Crystals of four elements: computed degree of spin polarisation near the Fermi level and density of states near the Fermi level

Below you will find degree of spin polarisation near the Fermi level and density of states near the Fermi level of 9 crystals of four elements. The numbers come from LDA calculations run in GPAW. Before these calculations, the structures were relaxed with a different method, PBE. The average atomic mass needs no calculation of this kind, since the formula fixes it.

| crystal | structure | mean atomic mass (u) | degree of spin polarisation (%) | DOS within 0.2 eV of the Fermi level (states/eV per atom) |
|---|---|---|---|---|
| FeSbAsS | P4/nmm | 71.15 | 47.8 | 0.755 |
| Fe2CuAuAs2 | P-4m2 | 87.01 | 53.7 | 0.946 |
| CdCuGe2O6 | R3 | 41.72 | 97.0 | 0.359 |
| Fe2CoNi3Pd2 | Pmm2 | 69.94 | 62.9 | 0.794 |
| Cs2TlNiF6 | Fm-3m | 64.29 | 97.6 | 0.299 |
| Mn2FeCuSb2 | R3m | 78.80 | 98.6 | 0.459 |
| Mn5NiGeSn | Amm2 | 65.59 | 20.4 | 0.960 |
| K2RuBr3Cl3 | R3m | 58.37 | 99.0 | 0.630 |
| Fe2CuAuBi2 | P-4m2 | 131.69 | 59.8 | 1.052 |

Of all the crystals listed, K2RuBr3Cl3 has the highest degree of spin polarisation near the Fermi level (99.0 %) and Mn5NiGeSn the lowest (20.4 %). Sorting by degree of spin polarisation near the Fermi level mostly sorts by density of states near the Fermi level in reverse: crystals with a higher degree of spin polarisation near the Fermi level generally show a lower density of states near the Fermi level. Compare K2RuBr3Cl3 with CdCuGe2O6: K2RuBr3Cl3 has the higher degree of spin polarisation near the Fermi level, 99.0 % against 97.0 %, and still its density of states near the Fermi level is higher, 0.630 states/eV per atom against 0.359 states/eV per atom.